**Crystals that contain chlorine: band gaps**

For 12 crystals that contain chlorine, band gaps were calculated with HSE06, using VASP 6.6.1. The table gives the results. The crystal structures were relaxed beforehand with r2SCAN+D3(BJ). The formula alone gives the mean atomic mass. It is not an output of the calculations.

| crystal | structure | band gap (eV) | mean atomic mass (u) |
|---|---|---|---|
| YCl | R-3m | 0.00 | 62.18 |
| YCl | CsCl type | 0.00 | 62.18 |
| CuBiSeCl2 | Cmcm | 1.70 | 84.48 |
| TiBr3Cl | C2 | 2.74 | 64.61 |
| LiBiSCl2 | Cmcm | 3.17 | 63.78 |
| TiBrCl3 | P1 | 3.20 | 46.82 |
| SbAsI3Cl3 | P3 | 3.50 | 85.47 |
| TiCl4 | C2/c | 3.60 | 37.93 |
| Cs2CaH2Cl2 | P4/mmm | 4.93 | 54.12 |
| Rb2CaH2Cl2 | P4/mmm | 4.94 | 40.56 |
| ScCl3 | R-3 | 5.20 | 37.83 |
| CaMg2Cl6 | C2/m | 6.55 | 33.49 |

Split the table into the 3 crystals that contain calcium and the rest. The mean band gap is 5.47 eV in the first group and 2.57 eV in the second. As a rule, where the band gap is larger, the mean atomic mass is lower. Against the trend, SbAsI3Cl3 has a larger band gap than YCl (R-3m), 3.50 eV against 0.00 eV, and a mean atomic mass that is higher, 85.47 u against 62.18 u. The same break shows for TiBr3Cl against YCl (CsCl type). With the larger band gap, 2.74 eV against 0.00 eV, TiBr3Cl still has a mean atomic mass that is higher, 64.61 u against 62.18 u.